Films with (110) faces, density of states near the Fermi level and work function

Calculated density of states near the Fermi level and work function for 8 films with (110) faces (RPBE, GPAW). Structures were relaxed beforehand with PBEsol.

```
crystal	crystal structure	film	DOS within 0.2 eV of the Fermi level (states/eV per atom)	work function (eV)
AlNi(110)	CsCl type	8.1 Å	0.49	4.63
CdSe(110)	rock salt	12.0 Å	0.11	4.83
AlCo2Ge(110)	–	8 Å, Ge at the surface	0.63	4.69
ZnCo2Sn(110)	P4/mmm	6.4 Å	1.04	4.43
Al2CoRu(110)	P4/mmm	8.2 Å	0.93	4.65
RuSi(110)	CsCl type	4.1 Å	0.76	4.66
AlCo(110)	–	8 Å, Al at the surface	0.70	4.75
Fe3Sn(110)	Fm-3m	6.3 Å	0.93	4.17
```

In crystals whose density of states near the Fermi level is higher, the work function is mostly smaller. Against the trend, RuSi(110) has a work function of 4.66 eV, larger than the 4.63 eV of AlNi(110), even though its density of states near the Fermi level of 0.76 states/eV per atom is higher than the 0.49 states/eV per atom of AlNi(110). Range of work function: from 4.17 eV for Fe3Sn(110) up to 4.83 eV for CdSe(110).